The values in this table are calculated work function, density of states near the Fermi level and mean nearest-neighbour distance for 15 films that contain vanadium, obtained with PBEsol as implemented in the unnamed plane-wave code.

| crystal | crystal structure | film | work function (eV) | DOS within 0.2 eV of the Fermi level (states/eV per atom) | mean nearest-neighbour distance (Å) |
|---|---|---|---|---|---|
| Li4VNiO4F2(100) | – | 9 Å, Ni at the surface | 3.779 | 0.327 | 1.8161 |
| HfVB4(10-11) | – | 8 Å, Hf at the surface | 3.805 | 0.336 | 1.8859 |
| V2N3(10-10) | P-3m1 | 7.2 Å | 3.749 | 0.378 | 1.6840 |
| Ta2VC3(010) | Immm | 10.9 Å | 3.909 | 0.448 | 2.1099 |
| TaNb3V2C6(100) | C2/m | 13.8 Å | 4.205 | 0.459 | 2.1047 |
| ZrVC2(10-10) | R-3m | 5.4 Å | 3.881 | 0.530 | 1.9863 |
| Hf2V2SO7(010) | – | 13 Å, S at the surface | 5.432 | 0.541 | 1.9789 |
| NbVO4(010) | P2_1/c | 7.1 Å | 5.219 | 0.556 | 1.8825 |
| Hf2V2SeO7(010) | – | 13 Å, Se at the surface | 5.202 | 0.562 | 1.9912 |
| VW3Si6Ge2(100) | C2/m | 7.9 Å | 4.449 | 0.635 | 2.5281 |
| VNi4Si2Ge(100) | – | 9 Å, V at the surface | 4.214 | 0.706 | 2.3175 |
| VReSi2Ge2(100) | – | 8 Å, Ge at the surface | 4.500 | 0.759 | 2.5572 |
| VIr3(111) | Cu3Au type | 8.8 Å | 5.453 | 0.962 | 2.5440 |
| ScVSn2(100) | Pmn2_1 | 4.2 Å | 4.322 | 0.967 | 2.8379 |
| V8Pt(101) | – | 11 Å, V at the surface | 3.830 | 1.112 | 2.4600 |

Across the table, the density of states near the Fermi level tends to be higher in crystals whose mean nearest-neighbour distance is larger. Ta2VC3(010) departs from this pattern relative to NbVO4(010). Its mean nearest-neighbour distance is larger, 2.1099 Å against 1.8825 Å, while its density of states near the Fermi level is lower, 0.448 states/eV per atom against 0.556 states/eV per atom.

VW3Si6Ge2(100) and VIr3(111) show that a similar mean nearest-neighbour distance need not mean a similar density of states near the Fermi level. The mean nearest-neighbour distances are 2.5281 Å and 2.5440 Å, the densities of states near the Fermi level 0.635 states/eV per atom and 0.962 states/eV per atom. At 2.8379 Å, the mean nearest-neighbour distance of ScVSn2(100) is the largest in the table. The smallest is that of V2N3(10-10), at 1.6840 Å.